## Minimum direct gaps across crystals of space group I-4m2

We run PW91 calculations in Quantum ESPRESSO on 8 crystals of space group I-4m2 and collect their minimum direct gaps in the table below. We don't relax the structures in these runs. That step uses PBE, a different method, and happens first. Unlike the other columns, the mean atomic mass follows from the formula rather than from the calculations. Whether all of these crystals can be made is something these calculations do not show. A few exist only on paper.

| crystal | mean atomic mass (u) | minimum direct gap (eV) |
|---|---|---|
| Cd5TeSe2S2 | 91 | 0.4 |
| Ga3As2P | 65 | 0.5 |
| CdPb4Se5 | 134 | 0.8 |
| Zn4CdSe5 | 77 | 0.9 |
| Zn5TeSe2S2 | 68 | 1.0 |
| Zn3TeS2 | 65 | 1.0 |
| Mg4CdSe5 | 60 | 1.9 |
| Mg5TeSe2S2 | 47 | 2.0 |

When the mean atomic mass goes up, the minimum direct gap mostly goes down. One exception shows up with Zn4CdSe5 and Ga3As2P: Zn4CdSe5 has the higher mean atomic mass (77 u against 65 u), and still its minimum direct gap is larger, 0.9 eV against 0.5 eV.